Listed below are 8 point defects in crystals that contain sulfur together with their substitution energy and density of states near the Fermi level. All values were calculated with optB88-vdW using CP2K 2026.2.

```
crystal    crystal structure                      defect  substitution energy (eV)  DOS within 0.4 eV of the Fermi level (states/eV per atom)
Sn2TeS3                 P3m1  Cl-doped, cell of 24 atoms                    −0.539                                                      0.442
HfTeS                   P3m1  Cl-doped, cell of 27 atoms                     0.399                                                      0.216
HfTiSn2S8                 Cm  Sb-doped, cell of 24 atoms                     0.400                                                      0.174
ReSnS4                 P-6m2  Br-doped, cell of 24 atoms                     1.148                                                      0.491
HfWTe3S                 P3m1  Ta-doped, cell of 24 atoms                     1.472                                                      0.477
TaMoS4                 P-6m2  As-doped, cell of 24 atoms                     2.102                                                      0.528
TaWS4                  P-6m2  Al-doped, cell of 24 atoms                     2.485                                                      0.518
NbWTe2S2               P-6m2  In-doped, cell of 24 atoms                     2.752                                                      0.700
```

When the crystals are compared by density of states near the Fermi level, those with the higher values are mostly found to have a higher substitution energy too. This does not hold for every pair. Cl-doped Sn2TeS3 has a higher density of states near the Fermi level than Sb-doped HfTiSn2S8 (0.442 states/eV per atom against 0.174 states/eV per atom), but a lower substitution energy (−0.539 eV against 0.400 eV).

The mean density of states near the Fermi level is 0.289 states/eV per atom for the 3 crystals that contain hafnium and 0.536 states/eV per atom for all others. Among the listed crystals, the density of states near the Fermi level is highest for In-doped NbWTe2S2, at 0.700 states/eV per atom, and lowest for Sb-doped HfTiSn2S8, at 0.174 states/eV per atom. All defects are taken as neutral. Their energies are given for atoms exchanged with the pure elements.